**Table of band gap and density for crystals that contain magnesium**

Calculations with PBE in the unnamed code supplied the band gap and density shown below for 10 crystals that contain magnesium. The mean atomic mass is not a calculated result but follows directly from the formula.

| crystal | structure | band gap (eV) | mean atomic mass (u) | density (g/cm³) |
|---|---|---|---|---|
| Li2Mg | Cmcm | 0.00 | 12.7 | 1.03 |
| MgAuPb8 | C222 | 0.00 | 187.9 | 10.12 |
| Mg3BiAs | Pmm2 | 0.00 | 71.4 | 4.25 |
| MgZn3Se4 | Pm-3m | 0.00 | 67.0 | 5.63 |
| Ba3MgNb2O9 | P-3m1 | 2.85 | 51.1 | 6.06 |
| MgBe4Cu | F-43m | 0.00 | 20.6 | 3.37 |
| MgCdTe2 | Cm | 1.36 | 98.0 | 4.60 |
| MgSiO3 | Pnma | 5.45 | 20.1 | 3.97 |
| Mg5Zn3 | Amm2 | 0.00 | 39.7 | 3.45 |
| Mg3SnO | Pm-3m | 0.00 | 41.5 | 4.07 |

A higher density generally goes with a higher mean atomic mass in this table, with some exceptions. Compared with Mg3BiAs, Ba3MgNb2O9 has the higher density (6.06 g/cm³ against 4.25 g/cm³) and yet the lower mean atomic mass (51.1 u against 71.4 u). That Mg3BiAs is less dense than Ba3MgNb2O9 while having heavier atoms is explained entirely by the greater room its atoms occupy, 27.91 Å³ per atom compared with 13.99 Å³. Density is mean atomic mass over volume per atom. The density is highest for MgAuPb8 and lowest for Li2Mg, the two values being 10.12 g/cm³ and 1.03 g/cm³.